Calculated change in volume per atom, distance to the site's neighbours and maximum gap near the Fermi level of point defects in crystals that contain phosphorus

The table below lists the change in volume per atom, distance to the site's neighbours and maximum gap near the Fermi level of 7 point defects in crystals that contain phosphorus, as calculated with r2SCAN in the unnamed code.

```json
[
  {"crystal": "Al6GaP7", "crystal structure": "Cm", "defect": "Cd-doped, cell of 42 atoms", "change in volume (%)": 0.94, "mean distance to neighbours (Å)": 2.52, "max. gap near the Fermi level (eV)": 1.829},
  {"crystal": "ZnCdSi2P4", "crystal structure": "I-4", "defect": "Ga-doped, cell of 40 atoms", "change in volume (%)": 0.06, "mean distance to neighbours (Å)": 2.40, "max. gap near the Fermi level (eV)": 1.677},
  {"crystal": "GaP", "crystal structure": "zinc blende", "defect": "6.25% Bi", "change in volume (%)": 2.88, "mean distance to neighbours (Å)": 2.62, "max. gap near the Fermi level (eV)": 1.466},
  {"crystal": "Al2Ga2As3P", "crystal structure": "P-4m2", "defect": "Se-doped, cell of 32 atoms", "change in volume (%)": 0.99, "mean distance to neighbours (Å)": 2.55, "max. gap near the Fermi level (eV)": 1.462},
  {"crystal": "Ga5As4P", "crystal structure": "Imm2", "defect": "Se-doped, cell of 30 atoms", "change in volume (%)": 1.61, "mean distance to neighbours (Å)": 2.56, "max. gap near the Fermi level (eV)": 0.942},
  {"crystal": "Cd2Sn2AsP3", "crystal structure": "C2", "defect": "16.7% Se", "change in volume (%)": 3.63, "mean distance to neighbours (Å)": 2.74, "max. gap near the Fermi level (eV)": 0.320},
  {"crystal": "In7As6P", "crystal structure": "R3", "defect": "Zn-doped, cell of 28 atoms", "change in volume (%)": -1.81, "mean distance to neighbours (Å)": 2.46, "max. gap near the Fermi level (eV)": 0.304}
]
```

Crystals with a larger change in volume per atom tend to have a larger distance to the site's neighbours as well, although the relation is not strict. The comparison of Ga-doped ZnCdSi2P4 with Zn-doped In7As6P runs against this tendency. Although the change in volume per atom of Ga-doped ZnCdSi2P4 is larger, at 0.06 % compared with -1.81 %, its distance to the site's neighbours of 2.40 Å is smaller than the 2.46 Å of Zn-doped In7As6P. The values of change in volume per atom are bounded by those of Cd2Sn2AsP3 with 16.7% Se and Zn-doped In7As6P, at 3.63 % and -1.81 % respectively.